For this table we took 12 crystals of space group Aem2 and ran r2SCAN calculations in GPAW 26.7.0 to get their formation energy, lattice parameter c and mean nearest-neighbour distance. Unlike the other columns, the mean atomic mass needed no calculation, since the formula fixed it.

```
crystal       formation energy (eV/atom)  mean atomic mass (u)  c (Å)  mean nearest-neighbour distance (Å)
ZnCu2PbTe4                        −0.229                 113.8  12.36                               2.6221
Al2CuAgTe4                        −0.393                  92.0  12.34                               2.6031
W2Si3Ge                           −0.180                  87.4   7.90                               2.5976
Mo2Si3Ge                          −0.359                  58.1   7.92                               2.5930
ZnIn2Se4                          −0.749                  87.3  11.60                               2.5216
GaInAs2                           −0.416                  83.6  11.73                               2.5029
CdCu2SnTeSe3                      −0.398                  90.3  11.69                               2.4974
CdGeAs2                           −0.122                  83.7  11.55                               2.4672
In2CdS4                           −0.781                  67.2  11.20                               2.4636
GaCuHg2S4                         −0.481                  82.8  11.01                               2.3627
GaCuSiSe4                         −0.503                  68.2  10.38                               2.3176
Cu2ZnSnS4                         −0.512                  54.9  10.79                               2.2995
```

Crystals whose mean atomic mass was higher usually had a lattice parameter c that was larger as well, with some exceptions. Take W2Si3Ge and In2CdS4. W2Si3Ge had a higher mean atomic mass (87.4 u vs. 67.2 u) but a smaller lattice parameter c (7.90 Å vs. 11.20 Å), which went against the trend. Averaged over the 3 crystals that contain silicon, the lattice parameter c came to 8.73 Å, and over the rest to 11.59 Å. We should keep in mind that calculations of this kind do not settle whether all of these crystals can be made. Some are known only on paper.